Computed mean nearest-neighbour distance, net spin moment per atom and density of selected crystals that contain iron

The table below lists the mean nearest-neighbour distance, net spin moment per atom and density of 8 crystals that contain iron, calculated with r2SCAN in VASP. The column for mean atomic mass needs no calculation, since it follows from the chemical formula.

```
crystal     structure  mean nearest-neighbour distance (Å)  net moment per atom (μB)  mean atomic mass (u)  density (g/cm³)
FeW              Cmmm                                2.612                      0.00                   120            14.49
Fe4Co3Pd         Cmmm                                2.468                      2.27                    63             8.71
Fe3Co2Ni7       P-4m2                                2.466                      1.42                    58             8.88
Fe6Co5Ni         Cmmm                                2.447                      2.32                    57             8.36
Fe2CoSi         F-43m                                2.410                      1.30                    50             7.65
Fe3Si      Cu3Au type                                2.542                      1.88                    49             6.99
MnFeO3            R3c                                1.969                      1.70                    32             5.25
MgFeO2           C2/m                                2.081                      0.00                    28             4.89
```

Of all entries, MnFeO3 has the smallest mean nearest-neighbour distance at 1.969 Å, and FeW the largest at 2.612 Å. The mean nearest-neighbour distance and the mean atomic mass tend to rise together: a larger mean nearest-neighbour distance usually comes with a higher mean atomic mass. Fe3Si goes against this trend. Its mean nearest-neighbour distance is larger than that of Fe3Co2Ni7, 2.542 Å against 2.466 Å. Yet its mean atomic mass is lower, 49 u against 58 u.